Listed are 15 films that contain molybdenum together with their mean nearest-neighbour distance and surface energy. The numbers come from calculations with PET-OMat-S, run in UPET 0.3.1.

```
crystal	crystal structure	film	mean nearest-neighbour distance (Å)	surface energy (J/m²)
CoMoSi(100)	Pnma	12.1 Å	2.351	3.131
W3Mo(010)	Cmmm	6.7 Å	2.685	3.116
W2Mo(010)	Fmmm	6.7 Å	2.683	3.090
WMo3(110)	Cmme	6.5 Å	2.592	3.084
WMo5(100)	P2/m	10.8 Å	2.607	3.044
WMo(010)	Imma	6.7 Å	2.678	3.041
TaW3Mo(010)	Fmm2	9.0 Å	2.706	2.963
Ni3Mo2P(10-10)	P6_3/mmc	4.1 Å	2.328	2.348
TaWMoP3(010)	Amm2	6.5 Å	2.470	2.175
TaMoN2(10-10)	P-3m1	7.5 Å	2.128	1.939
Ti2Mo2CN(100)	Imm2	6.3 Å	2.030	1.905
MoC(110)	zinc blende	9.9 Å	1.986	1.444
MoAs2(110)	C2/m	12.1 Å	2.553	1.032
MoB2(10-11)	P6/mmm	8.2 Å	1.909	0.941
SrMoO4(001)	I4_1/a	12.2 Å	1.913	0.367
```

The surface energy mostly follows the mean nearest-neighbour distance. Crystals whose mean nearest-neighbour distance is larger generally show a higher surface energy. TaW3Mo(010) runs against this trend. Its mean nearest-neighbour distance is larger than that of CoMoSi(100) (2.706 Å against 2.351 Å), yet its surface energy is lower (2.963 J/m² against 3.131 J/m²).

The 7 crystals that contain tungsten have a mean surface energy of 2.930 J/m². The others average 1.638 J/m². At 3.131 J/m², CoMoSi(100) tops the table in surface energy, while SrMoO4(001) sits at the bottom with 0.367 J/m².